## Computed density and volume per atom for crystals of space group I4/mmm that contain antimony

For 11 crystals of space group I4/mmm that contain antimony, we calculated the density and volume per atom. The calculations used PET-OMat-S and were carried out in UPET. Unlike the other columns, the mean atomic mass is not a calculated value. It is read off the formula.

| crystal | density (g/cm³) | volume per atom (Å³) | mean atomic mass (u) |
|---|---|---|---|
| BaCdSb2 | 6.222 | 32.91 | 123.3 |
| BaCrSb2 | 5.762 | 31.19 | 108.2 |
| Hf4Sb4C | 7.295 | 30.68 | 134.8 |
| BaMnSb2 | 5.924 | 30.54 | 108.9 |
| TmZrSb | 8.532 | 24.78 | 127.3 |
| LuZrSb | 8.791 | 24.43 | 129.3 |
| Sr2Ti2Sb2OF2 | 5.183 | 20.24 | 63.2 |
| Ti2Sb | 6.317 | 19.06 | 72.5 |
| InNi4Sn2Sb | 8.086 | 18.19 | 88.6 |
| Ni4CuSn2Sb | 8.105 | 16.84 | 82.2 |
| PbSb2As2O9 | 5.683 | 15.54 | 53.2 |

In most cases, the crystals with the larger volume per atom also show the higher mean atomic mass. BaCrSb2 and LuZrSb break the pattern. The volume per atom of BaCrSb2, 31.19 Å³, is larger than the 24.43 Å³ of LuZrSb. Even so, its mean atomic mass is lower: 108.2 u against 129.3 u. A similar case involves BaCdSb2 and Hf4Sb4C. Here BaCdSb2 has the larger volume per atom of the two, 32.91 Å³ compared with 30.68 Å³. But its mean atomic mass, 123.3 u, is lower than the 134.8 u found for Hf4Sb4C. BaCdSb2 has the largest volume per atom in the table. The smallest belongs to PbSb2As2O9.